For 7 crystals that contain germanium, we calculated the minimum optical phonon frequency and density with PET-OMat-S in UPET 0.3.1, and the results are collected below.

| crystal | structure | min. optical phonon at Γ (cm⁻¹) | density (g/cm³) |
|---|---|---|---|
| ZrCo5PtGe6 | Cmm2 | -106 | 9.326 |
| Hf2Ge2PI | P4mm | 73 | 9.099 |
| TiTaSiGe | Pmmm | -35 | 8.499 |
| CoNi2PdGe4 | Pm | 97 | 8.344 |
| Ge2Bi2Te3S2 | Cm | -144 | 5.762 |
| Li2GeTe3 | Imm2 | 33 | 4.183 |
| ZrSi3Ge4 | P3m1 | -27 | 4.099 |

There is no clear trend linking the minimum optical phonon frequency to the density in this set. The minimum optical phonon frequency ranges from -144 cm⁻¹ for Ge2Bi2Te3S2 up to 97 cm⁻¹ for CoNi2PdGe4.

Imaginary phonon frequencies are listed as negative numbers here. Where one appears, the structure is not stable in this form.